Calculations with SevenNet-0, carried out in SevenNet, provided the Poisson's ratio and transverse speed of sound of the 10 crystals of space group P-43m given in the table. The mean atomic mass is given for reference and is derived from the chemical formula alone.

```
crystal      Poisson's ratio  transverse speed of sound (km/s)  mean atomic mass (u)
In4Bi3As               0.366                               1.2                   145
ZnCd3Te4               0.364                               1.4                   114
Cu4ICl3                0.412                               1.5                    61
ZnCd3Se4               0.367                               1.6                    90
Ti4NiPt3Ge4            0.414                               1.6                    94
ZnCd3O4                0.394                               2.0                    58
ZnCd3S4                0.358                               2.0                    66
Zn4S3O                 0.317                               2.6                    47
GaB3P4                 0.328                               3.5                    28
GeC7                   0.171                               6.6                    20
```

Where the transverse speed of sound is higher, the mean atomic mass is mostly lower. Counter to this tendency, the mean atomic mass of ZnCd3Se4 (90 u) is higher than that of Cu4ICl3 (61 u), even though the transverse speed of sound of ZnCd3Se4 is higher (1.6 km/s vs 1.5 km/s).